## Crystals of space group P-3m1, calculated elastic constant C44 and minimum direct gap

Calculated values (PBE, Quantum ESPRESSO) of the elastic constant C44 and minimum direct gap are tabulated for 11 crystals of space group P-3m1.

\begin{tabular}{lrr}
\hline
crystal & C44 (GPa) & minimum direct gap (eV) \\
\hline
CdSn2S3 & 24.8 & 0.274 \\
BaMg2Bi2 & 22.3 & 0.441 \\
AlGaCu2O4 & 34.4 & 1.982 \\
Li2HfN2 & 107.7 & 2.707 \\
KTlI2 & 8.3 & 2.970 \\
KTlBr2 & 9.0 & 3.242 \\
CsTlBr2 & 7.5 & 3.280 \\
KTlCl2 & 9.5 & 3.703 \\
La2O3 & 56.5 & 3.991 \\
TiTl2F6 & 3.6 & 4.240 \\
Ca2PbF6 & 38.1 & 5.036 \\
\hline
\end{tabular}

Li2HfN2 has the highest elastic constant C44 (107.7 GPa) and TiTl2F6 the lowest elastic constant C44 (3.6 GPa). No tendency linking the elastic constant C44 to the minimum direct gap can be made out from these values.